This memo covers 10 crystals that contain carbon. Their mean nearest-neighbour distance and density of states near the Fermi level were calculated with GPAW 26.7.0 using r2SCAN, and the results are tabulated below.

```
crystal,mean nearest-neighbour distance (Å),DOS within 0.2 eV of the Fermi level (states/eV per atom)
AlWCN (P3m1),1.96,0.230
NbMoC2 (P4/mmm),2.21,0.454
Ta3VC4 (Pmmm),2.18,0.381
TaNb3C4 (C2/m),2.23,0.349
ZrHfWC (P-6m2),2.41,0.805
TaSi3C4 (P3m1),1.93,0.278
Ru2Mo2CN3 (P3m1),2.04,0.788
Lu2MgC2 (P-3m1),2.44,0.039
GeC (rock salt),2.17,0.387
TiNbAlC (P-6m2),2.33,0.328
```

For this set of crystals, knowing the density of states near the Fermi level gives little guide to the mean nearest-neighbour distance. The largest mean nearest-neighbour distance belongs to Lu2MgC2 (2.44 Å) and the smallest to TaSi3C4 (1.93 Å).